# Calculated maximum atomic spin moment and density of states near the Fermi level of crystals of space group R-3

Below you will find 6 crystals of space group R-3, each with its maximum atomic spin moment and density of states near the Fermi level. These numbers were calculated, not measured: the method is AM05, and the program is VASP. Before these calculations, the crystal structures had been relaxed with a different method, PBEsol.

```
crystal     max. spin moment of an atom (μB)  DOS within 0.2 eV of the Fermi level (states/eV per atom)
Ba2SrRuS6                               1.13                                                        1.0
Ba2SrRuSe6                              1.08                                                        0.9
Ba2SrRuO6                               1.22                                                        0.6
CaY2CrO6                                1.91                                                        0.6
Cr2Te3                                  2.80                                                        0.4
Cr2Se3                                  2.64                                                        0.2
```

The density of states near the Fermi level and the maximum atomic spin moment tend to move in opposite directions: where the density of states near the Fermi level is higher, the maximum atomic spin moment is mostly smaller. Ba2SrRuS6 and Ba2SrRuSe6 go against this. With 1.0 states/eV per atom, Ba2SrRuS6 has the higher density of states near the Fermi level (for Ba2SrRuSe6 it is 0.9 states/eV per atom), but the maximum atomic spin moment of Ba2SrRuS6, 1.13 μB, is larger than that of Ba2SrRuSe6, 1.08 μB. The highest density of states near the Fermi level belongs to Ba2SrRuS6 (1.0 states/eV per atom), and the lowest to Cr2Se3 (0.2 states/eV per atom).

These results don't tell us which crystals can be made in practice. Some of the crystals here exist only on paper.